Calculations with AM05 in SIESTA give the mean nearest-neighbour distance and minimum direct gap shown here. The set holds 10 crystals that contain barium.

<table>
<tr><th>crystal</th><th>mean nearest-neighbour distance (Å)</th><th>minimum direct gap (eV)</th></tr>
<tr><td>Ba2PCl (R-3m)</td><td>3.2193</td><td>1.46</td></tr>
<tr><td>Ba2PtH6 (Cmce)</td><td>2.0956</td><td>1.61</td></tr>
<tr><td>BaMg2P2 (P-3m1)</td><td>2.7652</td><td>1.77</td></tr>
<tr><td>BaTiO3 (cubic perovskite)</td><td>2.1549</td><td>1.88</td></tr>
<tr><td>BaTi2PbO6 (P4/mmm)</td><td>2.1365</td><td>1.94</td></tr>
<tr><td>BaCaTi2O6 (P4/mmm)</td><td>2.1021</td><td>2.04</td></tr>
<tr><td>BaS (rock salt)</td><td>3.1877</td><td>2.43</td></tr>
<tr><td>BaSe (rock salt)</td><td>3.2921</td><td>2.47</td></tr>
<tr><td>BaSrO2 (P-6m2)</td><td>2.6274</td><td>2.85</td></tr>
<tr><td>BaSb2O6 (P-31m)</td><td>2.1124</td><td>2.94</td></tr>
</table>

No clear link between mean nearest-neighbour distance and minimum direct gap appears here. BaSe has the largest mean nearest-neighbour distance in the table, at 3.2921 Å. Ba2PtH6 has the smallest mean nearest-neighbour distance, at 2.0956 Å.